Table of crystals of space group C2/m with minimum optical phonon frequency and bulk modulus

What follows is a table of 19 crystals of space group C2/m. The minimum optical phonon frequency and bulk modulus in it were calculated at the EAM level with LAMMPS.

```
crystal   min. optical phonon at Γ (cm⁻¹)  bulk modulus (GPa)
Al5Cu                                 120               95.14
CoCu3                                 113              130.37
Ni2AgAu                                91              136.55
AgAu6                                  58              159.16
FeCo4                                 139              165.70
Ni5Pd                                  91              168.55
FeCo2Ni3                              159              168.56
Ni7Pd                                 117              174.88
NiCu2Pt                                97              178.54
CoNi4                                 157              179.23
Fe4Ni                                 128              181.42
FeCo2Pt                               101              183.63
Ta4Co7Ni                               63              189.55
Ti2Mo5                                134              200.68
Ni5Pt                                 113              202.38
Pt6WMo2                                40              202.75
Fe9CoPt2                               81              220.64
Ta2WMo2                                91              245.34
Ta3W4                                 114              256.06
```

In this table I can't see any clear relation between bulk modulus and minimum optical phonon frequency. In this set, Ta3W4 has the highest bulk modulus, 256.06 GPa, and Al5Cu the lowest, 95.14 GPa. Ni5Pd and FeCo2Ni3 have nearly the same bulk modulus (168.55 GPa and 168.56 GPa), but their minimum optical phonon frequency differs clearly: 91 cm⁻¹ against 159 cm⁻¹.